The table lists the minimum direct gaps of 8 crystals that contain germanium, calculated with AM05 in SIESTA 5.4.2. We use crystal structures that PBEsol relaxed beforehand. The formula alone fixes the mean atomic mass, so this column does not depend on the calculations.

| crystal | minimum direct gap (eV) | mean atomic mass (u) |
|---|---|---|
| Si3Ge2 (C2/m) | 0.83 | 45.90 |
| TaGe2BiO6 (Amm2) | 2.78 | 63.12 |
| SiGe (zinc blende) | 1.90 | 50.36 |
| ZrHfGe2O8 (C222) | 2.93 | 45.25 |
| SiGe5N8 (R-3m) | 2.11 | 35.95 |
| Cu2GeS3 (Cc) | 0.31 | 49.32 |
| SiGe (C2/m) | 0.80 | 50.36 |
| ZrHf2GeO8 (Amm2) | 2.57 | 54.07 |

We find no clear pattern between the minimum direct gap and the mean atomic mass in these crystals.